**Films that contain molybdenum: surface energy and mean nearest-neighbour distance**

We calculated the surface energy and mean nearest-neighbour distance of 14 films that contain molybdenum with EAM, using LAMMPS 22 Jul 2025. The results are given in the table.

```
crystal        crystal structure    film  surface energy (J/m²)  mean nearest-neighbour distance (Å)
Ta3Co2Mo(110)               Fmm2   6.4 Å                  2.261                               2.5685
FeMo2(11-20)           CdI2 type  10.9 Å                  1.999                               2.6052
Ti2Mo3(100)                 C2/m  12.7 Å                  1.687                               2.6741
TaMo4(0001)                 R-3m   9.1 Å                  2.648                               2.6844
TaWMo(110)                  Fmm2   6.6 Å                  2.630                               2.6861
WMo6(11-20)                  R-3  11.7 Å                  2.397                               2.6923
W2Mo(010)                   Fmmm   4.5 Å                  2.423                               2.6934
WMo2(010)                   C2/m   6.6 Å                  2.321                               2.7074
WMo3(010)                   Immm   6.7 Å                  2.285                               2.7116
WMo(100)                    C2/m  13.3 Å                  2.372                               2.7200
TiMo2(010)                  Fmmm  11.4 Å                  1.902                               2.7248
Ti2TaMo3(010)               Cmmm   4.6 Å                  1.883                               2.7311
Ta4WMo5(110)              P4/mmm   9.0 Å                  2.195                               2.7328
Ta2WMo(010)                 Immm   9.2 Å                  2.200                               2.7502
```

In this set, the surface energy does not follow the mean nearest-neighbour distance in any clear way. TaMo4(0001) has the highest surface energy, at 2.648 J/m², and Ti2Mo3(100) the lowest, at 1.687 J/m².